**Calculated minimum optical phonon frequency and density for crystals that contain tantalum**

We calculated minimum optical phonon frequency and density for 19 crystals that contain tantalum with HSE06, running the unnamed code. The values follow.

```
crystal,min. optical phonon at Γ (cm⁻¹),density (g/cm³)
TaW2Mo (Heusler),175,16.6
Ta3Pd (Pm-3n),71,15.7
TaWGe (P4/nmm),79,14.9
Ta5Mo3 (P4/mmm),-27,14.6
TaW2Mo3 (P4/mmm),95,14.6
Ta2CuRu (Cmmm),101,14.3
Hf2TaN (Cmmm),113,14.1
TiTaN (P4/nmm),113,10.7
TaVGe (I4/mmm),94,10.5
Ta2Al3Rh (P6_3/mmc),76,10.0
TaV3C4 (Pm-3m),205,8.4
TaNi6Si4 (P-6m2),111,8.4
KBaTa2O6 (Fm-3m),131,8.0
Ba2TaGaO6 (Fm-3m),129,7.9
Ba2TaInO6 (Fm-3m),57,7.8
Ba2TaFeO6 (Fm-3m),124,7.6
Ba2TiTaO6 (Fm-3m),126,7.6
YTaO4 (Cmc2_1),75,7.0
Sc2TaNbO8 (P2),130,5.9
```

Density and minimum optical phonon frequency show no clear relation in this table. The table lists some phonon frequencies as negative. These are imaginary frequencies and show that this form of the structure is not stable. Not all of these crystals are necessarily possible to make, which these calculations cannot show, and some exist only on paper.